Calculated values of Fermi velocity and minimum optical phonon frequency for crystals of three elements

This table collects our PBE results for the Fermi velocity and minimum optical phonon frequency of 13 crystals of three elements. We run all calculations in VASP.

| crystal | structure | mean Fermi velocity (×10⁵ m/s) | min. optical phonon at Γ (cm⁻¹) |
|---|---|---|---|
| YRuBi | half-Heusler | 3.20 | 107 |
| InCuAu2 | P4/mmm | 11.45 | 41 |
| ZrCoSi2 | P4/mmm | 3.86 | -80 |
| AlCoCu | I4mm | 3.95 | 197 |
| LiGaAg2 | Heusler | 11.79 | 93 |
| Li2AlPd | F-43m | 8.37 | 193 |
| VMoH | Cm | 5.32 | 156 |
| ZrTiGe2 | Amm2 | 3.67 | 51 |
| AlSbP2 | P-4m2 | 5.00 | 72 |
| LaMgAg2 | Heusler | 3.98 | 60 |
| FeRu2Si | Heusler | 3.28 | 217 |
| TiAl2Ag | Heusler | 2.88 | 146 |
| MnCrTe2 | P4/mmm | 5.65 | 47 |

In this table, Fermi velocity and minimum optical phonon frequency show no clear relation. A close match in Fermi velocity (3.95 ×10⁵ m/s for AlCoCu, 3.98 ×10⁵ m/s for LaMgAg2) does not carry over to the minimum optical phonon frequency, which is 197 cm⁻¹ for AlCoCu and 60 cm⁻¹ for LaMgAg2. Of all entries, LiGaAg2 shows the highest Fermi velocity (11.79 ×10⁵ m/s) and TiAl2Ag the lowest Fermi velocity (2.88 ×10⁵ m/s).

A minus sign in front of a phonon frequency in the table denotes an imaginary frequency, and an imaginary frequency means that the structure is not stable in this form.